For this exercise, 8 cobalt-doped crystals were calculated with PBEsol in VASP, and the table gives their density of states near the Fermi level and substitution energy.

```
crystal   crystal structure                      defect  DOS within 0.4 eV of the Fermi level (states/eV per atom)  substitution energy (eV)
Ti2VN3               I4/mmm  Co-doped, cell of 30 atoms                                                      0.561                     2.966
BaPtSi3                I4mm  Co-doped, cell of 25 atoms                                                      0.333                     1.385
CrWSi4                 C2/m  Co-doped, cell of 36 atoms                                                      0.214                     1.062
Cu5AgSn2               Amm2  Co-doped, cell of 32 atoms                                                      0.325                     0.360
ScNi2           cubic Laves  Co-doped, cell of 24 atoms                                                      0.856                     0.335
CuSn              NiAs type  Co-doped, cell of 32 atoms                                                      0.329                    -0.130
NiMoP                 P-62m  Co-doped, cell of 27 atoms                                                      0.641                    -0.245
Si3C                  P-4m2  Co-doped, cell of 32 atoms                                                      0.229                    -1.042
```

Comparing the substitution energy and the density of states near the Fermi level column, we find no clear trend between them. Splitting the table helps: the 3 crystals that contain silicon average 0.259 states/eV per atom in density of states near the Fermi level, while the others average 0.542 states/eV per atom. The highest density of states near the Fermi level in the table is that of Co-doped ScNi2, at 0.856 states/eV per atom. At the other end stands Co-doped CrWSi4, with 0.214 states/eV per atom.